# The formation energies of crystals that contain hafnium

In this section we look at 18 crystals that contain hafnium, whose formation energies were calculated with PBE in VASP and are given in the table below. Unlike the other columns, the mean atomic mass is not calculated but simply read off from the formula.

| crystal | formation energy (eV/atom) | mean atomic mass (u) |
|---|---|---|
| HfMnPb (P-62c) | 0.193 | 146.88 |
| Hf9Mn3ReAs (P6_3/mmc) | -0.263 | 145.17 |
| Tm6Hf3V4Pt (P6_3/mmc) | 0.025 | 139.14 |
| HfTaSiGe (Pmm2) | -0.276 | 115.04 |
| HfTaSiGe (Pmmm) | -0.302 | 115.04 |
| HfSi (Cmcm) | -0.454 | 103.29 |
| HfPbSO2 (P4/mmm) | -2.020 | 89.95 |
| Zr3HfNb2Zn6 (Cmm2) | -0.095 | 85.85 |
| Zr2Hf5N7 (C2/m) | -1.764 | 83.78 |
| Hf2CoRu3Si4 (C222) | -0.716 | 83.15 |
| La2HfS2N2 (P-6m2) | -1.405 | 78.35 |
| Zr2HfTaN4 (P4mm) | -1.528 | 74.74 |
| HfGa6Fe6 (Immm) | -0.279 | 71.68 |
| Hf3GeO8 (P4/mmm) | -2.807 | 61.34 |
| MgHf2ZnO6 (Pmc2_1) | -2.883 | 54.27 |
| Zr2HfNbO8 (I-4) | -3.163 | 48.49 |
| ZrHfTi2O8 (P2) | -3.272 | 41.12 |
| HfSi2GeN4O2 (P1) | -1.414 | 39.53 |

In the table, HfMnPb has the highest formation energy and ZrHfTi2O8 the lowest, with values of 0.193 eV/atom and -3.272 eV/atom respectively. On the whole, crystals with a higher formation energy also tend to have a higher mean atomic mass, although the trend is not without exceptions.

The tendency does not hold for HfGa6Fe6 and HfPbSO2. With a higher formation energy (-0.279 eV/atom against -2.020 eV/atom), HfGa6Fe6 still has a lower mean atomic mass (71.68 u against 89.95 u). Another case of this kind is HfSi2GeN4O2 set beside Hf3GeO8: the formation energy of HfSi2GeN4O2 is higher (-1.414 eV/atom versus -2.807 eV/atom), whereas its mean atomic mass is lower, 39.53 u against 61.34 u for Hf3GeO8. Although the formation energy of HfTaSiGe (Pmm2), -0.276 eV/atom, is close to that of HfGa6Fe6, -0.279 eV/atom, the mean atomic mass of the two is clearly different: 115.04 u against 71.68 u. Among the crystals, 6 contain oxygen. Their formation energy averages -2.593 eV/atom, and that of the others averages -0.572 eV/atom. Calculations of this type leave open whether all the crystals listed can be made, and some of them have so far existed only on paper.